# Ionisation energy, mean nearest-neighbour distance, electron affinity and minimum direct gap of films with (001) faces that contain bromine

The ionisation energy, mean nearest-neighbour distance, electron affinity and minimum direct gap of 8 films with (001) faces that contain bromine were calculated with PBEsol, using Quantum ESPRESSO 7.5, and are given in the table.

<table>
<tr><th>crystal</th><th>crystal structure</th><th>film</th><th>ionisation energy (eV)</th><th>mean nearest-neighbour distance (Å)</th><th>electron affinity (eV)</th><th>minimum direct gap (eV)</th></tr>
<tr><td>RbAg2Br3(001)</td><td>–</td><td>10 Å, Ag at the surface</td><td>6.8</td><td>2.916</td><td>5.5</td><td>1.5</td></tr>
<tr><td>NaBrO3(001)</td><td>P2_13</td><td>6.7 Å</td><td>6.8</td><td>1.819</td><td>2.4</td><td>4.4</td></tr>
<tr><td>Na5Br2Cl3(001)</td><td>C2/m</td><td>12.8 Å</td><td>6.6</td><td>2.764</td><td>2.1</td><td>4.5</td></tr>
<tr><td>LiBr(001)</td><td>rock salt</td><td>13.5 Å</td><td>6.6</td><td>2.646</td><td>1.7</td><td>4.9</td></tr>
<tr><td>NaBr(001)</td><td>rock salt</td><td>14.8 Å</td><td>6.4</td><td>2.940</td><td>2.2</td><td>4.2</td></tr>
<tr><td>RbK2Br3(001)</td><td>–</td><td>10 Å, K at the surface</td><td>6.0</td><td>3.314</td><td>1.8</td><td>4.3</td></tr>
<tr><td>RbBr(001)</td><td>–</td><td>10 Å, Rb at the surface</td><td>5.9</td><td>3.398</td><td>1.6</td><td>4.3</td></tr>
<tr><td>Cs2RbBr3(001)</td><td>–</td><td>10 Å, Cs at the surface</td><td>5.5</td><td>3.422</td><td>1.2</td><td>4.3</td></tr>
</table>

A larger mean nearest-neighbour distance generally goes with a lower ionisation energy here, though not in every case. RbAg2Br3(001) and LiBr(001) go against this: RbAg2Br3(001) has the larger mean nearest-neighbour distance (2.916 Å against 2.646 Å) but the higher ionisation energy (6.8 eV against 6.6 eV). Crystals that contain rubidium (4 of them) average 6.0 eV in ionisation energy. The others average 6.6 eV.